For 7 films with (100) faces, the surface energy, density of states near the Fermi level and work function were calculated with r2SCAN, using VASP 6.6.1, and the results are collected in the table.

| crystal | crystal structure | film | surface energy (J/m²) | DOS within 0.2 eV of the Fermi level (states/eV per atom) | work function (eV) |
|---|---|---|---|---|---|
| In3SbTe2(100) | Immm | 8.6 Å | 0.4 | 0.258 | 4.51 |
| TaW2Si6(100) | C2/m | 11.9 Å | 2.4 | 0.452 | 4.38 |
| Cu3SbSe4(100) | I-42m | 8.4 Å | 0.6 | 0.621 | 5.15 |
| RuC2(100) | Pmmn | 3.8 Å | 3.3 | 0.778 | 4.77 |
| Ti2VMoN2(100) | Imm2 | 6.0 Å | 2.0 | 0.940 | 3.59 |
| TiW3(100) | C2/m | 4.5 Å | 3.2 | 1.360 | 4.70 |
| PtRu3(100) | Imm2 | 8.1 Å | 3.1 | 1.378 | 4.77 |

Of all crystals in the table, Cu3SbSe4(100) has the largest work function, at 5.15 eV, and Ti2VMoN2(100) the smallest, at 3.59 eV. Between the surface energy and the work function, no consistent trend can be seen here.